Computed values for crystals of space group P-3m1: formation energy and effective electron mass

Calculations with PBE in VASP 6.6.1 gave the formation energy and effective electron mass of 7 crystals of space group P-3m1. The table below shows the results.

| crystal | formation energy (eV/atom) | electron mass (mₑ) |
|---|---|---|
| La2TeS2 | −2.046 | 0.672 |
| Ba3HfSn2O9 | −2.618 | 0.282 |
| ZrGe3Sn2O9 | −1.444 | 0.485 |
| Na3I2Br | −1.455 | 0.301 |
| Ba2MgF6 | −3.599 | 0.499 |
| SnSiO4 | −1.840 | 0.430 |
| Ca2PbBr6 | −1.700 | 0.727 |

Among these crystals, the formation energy is highest for ZrGe3Sn2O9 and lowest for Ba2MgF6. The values are −1.444 eV/atom and −3.599 eV/atom. In this table, the effective electron mass and the formation energy show no clear relation.